Summary of computed density of states near the Fermi level, maximum zone-centre phonon frequency without LO shift, mean nearest-neighbour distance and band gap for crystals that contain sodium

The following table contains the calculated density of states near the Fermi level, maximum zone-centre phonon frequency without LO shift, mean nearest-neighbour distance and band gap for 13 crystals that contain sodium. All values were obtained with r2SCAN in GPAW.

```json
[
  {"crystal": "NaAlSi", "structure": "P4/nmm", "DOS within 0.2 eV of the Fermi level (states/eV per atom)": 0.096, "max. phonon at Γ, no LO shift (cm⁻¹)": 413.2, "mean nearest-neighbour distance (Å)": 2.747, "band gap (eV)": 0.00},
  {"crystal": "NaTiAs", "structure": "P4/nmm", "DOS within 0.2 eV of the Fermi level (states/eV per atom)": 0.773, "max. phonon at Γ, no LO shift (cm⁻¹)": 300.5, "mean nearest-neighbour distance (Å)": 2.743, "band gap (eV)": 0.00},
  {"crystal": "NaLi2Pb", "structure": "Heusler", "DOS within 0.2 eV of the Fermi level (states/eV per atom)": 0.416, "max. phonon at Γ, no LO shift (cm⁻¹)": 279.4, "mean nearest-neighbour distance (Å)": 3.028, "band gap (eV)": 0.00},
  {"crystal": "NaGa4", "structure": "I4/mmm", "DOS within 0.2 eV of the Fermi level (states/eV per atom)": 0.183, "max. phonon at Γ, no LO shift (cm⁻¹)": 254.7, "mean nearest-neighbour distance (Å)": 2.681, "band gap (eV)": 0.00},
  {"crystal": "NaCu2", "structure": "cubic Laves", "DOS within 0.2 eV of the Fermi level (states/eV per atom)": 0.270, "max. phonon at Γ, no LO shift (cm⁻¹)": 246.1, "mean nearest-neighbour distance (Å)": 2.679, "band gap (eV)": 0.00},
  {"crystal": "NaAg2", "structure": "cubic Laves", "DOS within 0.2 eV of the Fermi level (states/eV per atom)": 0.278, "max. phonon at Γ, no LO shift (cm⁻¹)": 213.9, "mean nearest-neighbour distance (Å)": 2.963, "band gap (eV)": 0.00},
  {"crystal": "NaAu2", "structure": "cubic Laves", "DOS within 0.2 eV of the Fermi level (states/eV per atom)": 0.234, "max. phonon at Γ, no LO shift (cm⁻¹)": 207.1, "mean nearest-neighbour distance (Å)": 2.952, "band gap (eV)": 0.00},
  {"crystal": "NaZn2", "structure": "P6/mmm", "DOS within 0.2 eV of the Fermi level (states/eV per atom)": 0.337, "max. phonon at Γ, no LO shift (cm⁻¹)": 199.9, "mean nearest-neighbour distance (Å)": 2.783, "band gap (eV)": 0.00},
  {"crystal": "Na3Au", "structure": "Fm-3m", "DOS within 0.2 eV of the Fermi level (states/eV per atom)": 0.275, "max. phonon at Γ, no LO shift (cm⁻¹)": 170.5, "mean nearest-neighbour distance (Å)": 3.144, "band gap (eV)": 0.00},
  {"crystal": "NaPb", "structure": "P4/mmm", "DOS within 0.2 eV of the Fermi level (states/eV per atom)": 0.439, "max. phonon at Γ, no LO shift (cm⁻¹)": 158.5, "mean nearest-neighbour distance (Å)": 3.330, "band gap (eV)": 0.00},
  {"crystal": "Na3Hg", "structure": "Fm-3m", "DOS within 0.2 eV of the Fermi level (states/eV per atom)": 0.420, "max. phonon at Γ, no LO shift (cm⁻¹)": 151.6, "mean nearest-neighbour distance (Å)": 3.308, "band gap (eV)": 0.00},
  {"crystal": "NaPb3", "structure": "Cu3Au type", "DOS within 0.2 eV of the Fermi level (states/eV per atom)": 0.482, "max. phonon at Γ, no LO shift (cm⁻¹)": 139.4, "mean nearest-neighbour distance (Å)": 3.455, "band gap (eV)": 0.00},
  {"crystal": "NaHg2", "structure": "P6/mmm", "DOS within 0.2 eV of the Fermi level (states/eV per atom)": 0.332, "max. phonon at Γ, no LO shift (cm⁻¹)": 122.2, "mean nearest-neighbour distance (Å)": 3.056, "band gap (eV)": 0.00}
]
```

The maximum zone-centre phonon frequency without LO shift ranged from 122.2 cm⁻¹ for NaHg2 to 413.2 cm⁻¹ for NaAlSi. The maximum zone-centre phonon frequency without LO shift tended to be lower where the mean nearest-neighbour distance was larger, with some exceptions. An exception was NaAlSi, whose mean nearest-neighbour distance of 2.747 Å exceeded the 2.679 Å of NaCu2, while its maximum zone-centre phonon frequency without LO shift of 413.2 cm⁻¹ was higher than the 246.1 cm⁻¹ of NaCu2. With 3.028 Å and 3.056 Å, NaLi2Pb and NaHg2 hardly differed in mean nearest-neighbour distance. Their maximum zone-centre phonon frequency without LO shift, however, was 279.4 cm⁻¹ and 122.2 cm⁻¹.